**Crystals that contain yttrium: minimum direct gaps**

Below you'll find the minimum direct gaps of 14 crystals that contain yttrium. Everything was calculated in VASP at the HSE06 level. The atomic positions and cells were relaxed with r2SCAN first. The mean atomic mass is fixed by the formula alone and isn't an output of the calculations.

| crystal | mean atomic mass (u) | minimum direct gap (eV) |
|---|---|---|
| YScC3N6 (Cm) | 23 | 3.484 |
| YSc2AlO6 (P-6m2) | 30 | 5.107 |
| YSc2BN4 (Pmmm) | 31 | 1.222 |
| Y2ScAlO6 (P4/mmm) | 35 | 4.019 |
| YScN2 (Pmmn) | 40 | 1.017 |
| Y3ScO6 (Cmc2_1) | 41 | 5.391 |
| LaYSc2O6 (P4/mmm) | 41 | 4.036 |
| YTaSiGeO8 (I-4m2) | 42 | 5.249 |
| YSc2InN4 (C2/m) | 44 | 2.240 |
| Y2TaNbO8 (P2) | 48 | 5.351 |
| Y2AlIn3N6 (Cm) | 53 | 1.583 |
| Lu3Y3Ta2O14 (C2) | 63 | 5.251 |
| LuYN2 (P-3m1) | 73 | 1.592 |
| Y3AgAs2Te2 (P-4m2) | 97 | 1.912 |

Y3ScO6 has the largest minimum direct gap here, 5.391 eV. At the other end is YScN2, with 1.017 eV. Between mean atomic mass and minimum direct gap there's no clear relation in this table. Averaged over the 7 crystals that contain oxygen, minimum direct gap comes to 4.915 eV. For all the others it's 1.864 eV.